**Crystals of two elements: volume per atom, Debye temperature and maximum atomic spin moment**

This table gives calculated volume per atom, Debye temperature and maximum atomic spin moment for 10 crystals of two elements. The method is PBE, and the calculations were done in VASP 6.6.1.

```
crystal	volume per atom (Å³)	elastic Debye temperature (K)	max. spin moment of an atom (μB)
CuRh (Pmma)	13.28	335	0.65
Ni3Pd (Cu3Au type)	12.10	423	0.72
NiF2 (P4_2/mnm)	11.46	439	1.63
Co3Cu (Cu3Au type)	11.18	449	1.71
Co2Rh (CdI2 type)	12.25	475	1.82
CrN (I4/mmm)	8.85	781	2.34
FePd3 (Cu3Au type)	14.70	344	3.30
MnSe (wurtzite)	26.19	199	4.39
TbO (rock salt)	14.48	392	5.57
EuS (rock salt)	24.89	287	6.57
```

At one end of the Debye temperature column stands CrN with 781 K. At the other end stands MnSe with 199 K. There is a broad trend in the table. A larger volume per atom tends to go with a lower Debye temperature, though not in every case. Compare Co2Rh with NiF2. With 12.25 Å³ against 11.46 Å³, Co2Rh has the larger volume per atom. Its Debye temperature, however, is higher, at 475 K against 439 K.